# The elastic constant C33 and maximum zone-centre phonon frequency without LO shift of crystals that contain fluorine

This table contains the elastic constant C33 and maximum zone-centre phonon frequency without LO shift of 12 crystals that contain fluorine. All values were obtained from calculations with r2SCAN in the unnamed plane-wave code.

```
crystal,C33 (GPa),"max. phonon at Γ, no LO shift (cm⁻¹)"
LaH2F (P6/mmm),234,1130
Ag2F (CdI2 type),214,261
ZnSnPF (P4/mmm),207,373
SrCa2F6 (P-3m1),131,401
ThRb2F6 (P-62m),125,442
MnNiF6 (R-3),120,601
ThCs2F6 (P-62m),117,441
La2AsClF2 (P4mm),109,303
MnCoF6 (R-3),105,580
Cd3Br4F2 (I4/mmm),104,495
Ba2SrF6 (P-3m1),103,324
BaScBO3F2 (P-62c),97,1260
```

The maximum zone-centre phonon frequency without LO shift does not appear to follow the elastic constant C33 in any consistent way across this set of crystals.